## Calculated surface energy and mean nearest-neighbour distance for films with (010) faces

Below you will find 12 films with (010) faces, each with its surface energy and mean nearest-neighbour distance as calculated in GPAW 26.7.0 with PBE.

| crystal | crystal structure | film | surface energy (J/m²) | mean nearest-neighbour distance (Å) |
|---|---|---|---|---|
| TiWO4(010) | Cmmm | 10.4 Å | 0.756 | 1.949 |
| CoNiF4(010) | Cmmm | 6.7 Å | 0.440 | 1.998 |
| HfTiSiC(010) | Pmc2_1 | 4.8 Å | 1.919 | 2.251 |
| Al4SbAsP2(010) | Cm | 8.1 Å | 0.643 | 2.411 |
| BaS2(010) | C2/c | 4.8 Å | 0.392 | 2.433 |
| AlAgTeSe(010) | Cc | 13.2 Å | 0.250 | 2.540 |
| MoSiGe(010) | Cmmm | 4.0 Å | 1.736 | 2.558 |
| TiTaGe2(010) | Amm2 | 4.5 Å | 1.572 | 2.616 |
| TiGe2(010) | Fddd | 13.0 Å | 1.271 | 2.626 |
| TiMo(010) | Cmmm | 11.7 Å | 2.154 | 2.680 |
| Cs4NF(010) | C2/m | 9.0 Å | 0.093 | 2.767 |
| BaSrBi(010) | Imm2 | 10.6 Å | 0.371 | 3.486 |

The mean nearest-neighbour distance is largest for BaSrBi(010) (3.486 Å) and smallest for TiWO4(010) (1.949 Å). I could not find any clear connection between the surface energy and the mean nearest-neighbour distance in these crystals.